**Crystals that contain strontium and their minimum optical phonon frequencies**

We use UPET with PET-MAD-S 1.6 to calculate the minimum optical phonon frequencies of 14 crystals that contain strontium. The table shows the results. The column for mean atomic mass needs no calculation, since the formula alone determines it.

```
crystal	structure	mean atomic mass (u)	min. optical phonon at Γ (cm⁻¹)
BaSrMg4P4	P-3m1	45	68.52
Sr2ZrCN4	C2/m	42	-951.35
Sr2NCl	R-3m	56	106.31
SrBi2O6	P-31m	67	87.58
Sr3Zr3Sn2C2	P-4m2	80	-316.10
SrCu4TeC	R3m	69	-165.91
SrN2	I4/mmm	39	231.34
BaSrLi2H6	P4/mmm	24	87.62
SrAuSi3	I4mm	74	99.90
SrCaPI	P4/mmm	71	-73.16
SrTiO3	I4/mcm	37	-78.17
SrHg2As2	R-3m	128	35.42
Sr2CaCl6	I4/mmm	48	-68.75
BaSrMg2	Cm	68	57.98
```

The minimum optical phonon frequency ranges from -951.35 cm⁻¹ for Sr2ZrCN4 up to 231.34 cm⁻¹ for SrN2. In this table, the minimum optical phonon frequency and the mean atomic mass show no clear relation. SrBi2O6 and BaSrLi2H6 have nearly the same minimum optical phonon frequency (87.58 cm⁻¹ and 87.62 cm⁻¹), but their mean atomic masses differ clearly (67 u and 24 u). When the table gives a negative phonon frequency, we read it as an imaginary frequency. It indicates that the crystal is not stable in the structure we use here.